These are calculated values, not measured ones: density, formation energy and mean nearest-neighbour distance for 14 crystals of space group Fm-3m that contain tungsten, computed with r2SCAN using VASP.

| crystal | density (g/cm³) | formation energy (eV/atom) | mean nearest-neighbour distance (Å) |
|---|---|---|---|
| Ba2MgWO6 | 7.2 | -3.05 | 2.144 |
| Sr2ZnWO6 | 6.8 | -2.72 | 2.112 |
| Ba2NiWO6 | 7.7 | -2.65 | 2.137 |
| Sr2CuWO6 | 6.9 | -2.50 | 2.108 |
| WMoO6 | 5.7 | -2.14 | 1.897 |
| ZnWPb2O6 | 9.8 | -1.79 | 2.122 |
| WPb3O6 | 9.4 | -1.52 | 2.191 |
| WPb3S6 | 6.4 | -0.19 | 2.630 |
| NbW3 | 16.5 | -0.05 | 2.763 |
| Nb3W | 11.0 | 0.00 | 2.833 |
| Pd7W | 12.9 | 0.01 | 2.764 |
| Ni7W | 11.1 | 0.06 | 2.506 |
| FeW3 | 16.8 | 0.20 | 2.692 |
| Cu7W | 10.6 | 0.36 | 2.589 |

Ba2MgWO6 sits at the low end with a formation energy of -3.05 eV/atom, and Cu7W at the high end with 0.36 eV/atom. There is a tendency for the formation energy to be higher where the density is higher. An exception to this is Ba2MgWO6 compared with WMoO6. Its density is higher (7.2 g/cm³ against 5.7 g/cm³), and still its formation energy (-3.05 eV/atom) is lower than that of WMoO6 (-2.14 eV/atom). The mean formation energy is -2.34 eV/atom among the 7 crystals that contain oxygen and 0.06 eV/atom among the others.